**Calculated minimum optical phonon frequency and Poisson's ratio of crystals of space group P3m1 that contain sulfur**

This table gives minimum optical phonon frequency and Poisson's ratio for 17 crystals of space group P3m1 that contain sulfur. Calculations done in SevenNet 0.13.0 at the SevenNet-0 level.

```
crystal     min. optical phonon at Γ (cm⁻¹)  Poisson's ratio
Cu7HgTe2S6                            14.36           0.4390
Cd7HgTe2S6                            15.16           0.3711
Zn7HgTe2S6                            20.33           0.3507
Cd6SeS5                               20.98           0.3859
Mg7HgTe2S6                            21.61           0.3379
Hg2SeS                                21.94           0.3903
ZnHg2S3                               24.30           0.3658
Cd3HgSeS3                             24.90           0.3710
Zn5HgSe2S4                            26.19           0.3321
Mg3HgSe2S2                            27.30           0.3535
Zn3HgSe2S2                            30.43           0.3391
Zn2CdHgS4                             31.77           0.3427
Zn4TeSe2S                             35.60           0.3426
Mg3HgS4                               38.21           0.3392
Be3HgS4                               40.83           0.2959
MgZn2CdS4                             45.78           0.3329
HfTiSO                               116.49           0.2964
```

Where the Poisson's ratio is higher, the minimum optical phonon frequency is mostly lower. One case that does not fit: Mg3HgSe2S2 against Mg7HgTe2S6. The Poisson's ratio of Mg3HgSe2S2 is higher (0.3535 against 0.3379). Its minimum optical phonon frequency is higher (27.30 cm⁻¹ against 21.61 cm⁻¹). A further exception is Zn4TeSe2S versus Zn5HgSe2S4. Zn4TeSe2S has Poisson's ratio 0.3426 and minimum optical phonon frequency 35.60 cm⁻¹. Zn5HgSe2S4 has Poisson's ratio 0.3321 and minimum optical phonon frequency 26.19 cm⁻¹. The higher Poisson's ratio goes with the higher minimum optical phonon frequency here too. Largest value of Poisson's ratio is for Cu7HgTe2S6 (0.4390). Smallest is for Be3HgS4 (0.2959).